**Results for iron-doped crystals: gap between filled and empty levels and change in volume per atom**

The table below holds the gap between filled and empty levels and change in volume per atom of 8 iron-doped crystals. All values were calculated with r2SCAN+rVV10 in the unnamed plane-wave code.

```
crystal,crystal structure,defect,gap between filled and empty levels (eV),change in volume (%)
In2O3,R-3c,"Fe-doped, cell of 40 atoms",1.35,-1.27
Zr2AuIrSn2,R3m,"Fe-doped, cell of 24 atoms",0.00,-0.81
BaSi2,Pnma,"Fe-doped, cell of 48 atoms",0.45,-0.13
ZnCu2SiTe4,I-42m,"Fe-doped, cell of 32 atoms",0.00,-0.07
SiC,zinc blende,"Fe-doped, cell of 54 atoms",0.66,0.10
LiNbO3,R3c,"Fe-doped, cell of 40 atoms",0.00,0.66
LiO,P6_3/mmc,"Fe-doped, cell of 72 atoms",0.00,0.70
Y2Si2O7,C2/m,"Fe-doped, cell of 33 atoms",0.70,1.58
```

No evident pattern links the change in volume per atom to the gap between filled and empty levels among these crystals.